## Net spin moment per atom and volume per atom for a set of crystals that contain nickel

For 7 crystals that contain nickel, the net spin moment per atom and volume per atom below were calculated with PBE in VASP.

| crystal | structure | net moment per atom (μB) | volume per atom (Å³) |
|---|---|---|---|
| Co2NiAs3 | P6_3/mcm | 0.000 | 14.0 |
| TaNiGe | Pnma | 0.000 | 14.3 |
| Ni2CuO3 | Cmmm | 0.596 | 9.4 |
| MgNi2O4 | I4_1/a | 0.286 | 10.2 |
| MnFe2Ni9 | P4/mmm | 1.199 | 11.2 |
| Al4Co2NiRh | P4/mmm | 0.113 | 12.3 |
| Mn3NiAs8 | P2/m | 0.172 | 15.9 |

Of these, Mn3NiAs8 has the largest volume per atom (15.9 Å³) and Ni2CuO3 the smallest volume per atom (9.4 Å³). Where the net spin moment per atom is larger, the volume per atom tends to be smaller. Mn3NiAs8 and Co2NiAs3 go against it. Although the net spin moment per atom of Mn3NiAs8 (0.172 μB) is larger than that of Co2NiAs3 (0.000 μB), its volume per atom (15.9 Å³) is larger than the 14.0 Å³ of Co2NiAs3. With PBE, volumes usually come out slightly too large and densities slightly too low.